The table below lists the band gap on the k-point mesh, formation energy and maximum atomic spin moment of 8 crystals that contain sodium, as calculated with PBE+U in VASP. Gaps under 0.1 eV are given as zero. Unlike the other columns, the mean atomic mass is obtained directly from the composition. Calculations of this kind do not show whether all of these crystals can be made, and some of them exist only on paper.

\begin{tabular}{lrrrr}
\hline
crystal & mean atomic mass (u) & gap on the k-point mesh (eV) & formation energy (eV/atom) & max. spin moment of an atom (μB) \\
\hline
NaNiMo2O8 (P2/c) & 33 & 0.00 & -1.83 & 1.50 \\
NaNi2AgF7 (C2/c) & 35 & 0.49 & -2.22 & 1.84 \\
KNaMn2F7 (Imma) & 28 & 0.59 & -2.95 & 4.58 \\
Na3VCuO4 (Cmcm) & 27 & 0.68 & -1.65 & 0.48 \\
Na2Li6MnO6 (P6\_3cm) & 16 & 1.08 & -1.92 & 2.88 \\
NaLiV3O7 (Fmmm) & 25 & 1.53 & -2.45 & 0.99 \\
Cs2NaCrF6 (R-3m) & 45 & 4.13 & -3.12 & 2.91 \\
NaHf2FeF11 (C2/m) & 43 & 4.43 & -3.76 & 3.80 \\
\hline
\end{tabular}

When the crystals are compared in pairs, the one with the higher formation energy usually has the smaller maximum atomic spin moment. A counterexample is Na2Li6MnO6, whose formation energy (-1.92 eV/atom) is higher than that of NaLiV3O7 (-2.45 eV/atom) but whose maximum atomic spin moment (2.88 μB) is larger than the value for NaLiV3O7 (0.99 μB). The formation energies range from -3.76 eV/atom for NaHf2FeF11 to -1.65 eV/atom for Na3VCuO4.